**Results for crystals of three elements: longitudinal speed of sound, elastic constant C33 and elastic constant C13**

For 6 crystals of three elements, the longitudinal speed of sound, elastic constant C33 and elastic constant C13 were calculated with SOGGA using VASP and are given below.

```
crystal    structure  longitudinal speed of sound (km/s)  C33 (GPa)  C13 (GPa)
AgInTe2        I-42d                                3.28       57.7      40.47
InAgSe2        I-42d                                3.57       65.8      50.29
GaAgSe2        I-42d                                3.85       72.5      54.57
LaLuO3         P-6m2                                5.16      335.2      54.16
Ti2Co3Ir3       R-3m                                5.94      558.0     142.42
LaScO3         P-6m2                                6.30      344.8      52.91
```

Crystals with a higher longitudinal speed of sound tend to have a higher elastic constant C33 as well. Compared with Ti2Co3Ir3, LaScO3 has a higher longitudinal speed of sound, 6.30 km/s against 5.94 km/s, and nevertheless a lower elastic constant C33, 344.8 GPa against 558.0 GPa. The mean longitudinal speed of sound is 3.57 km/s among the 3 crystals that contain silver and 5.80 km/s among the others.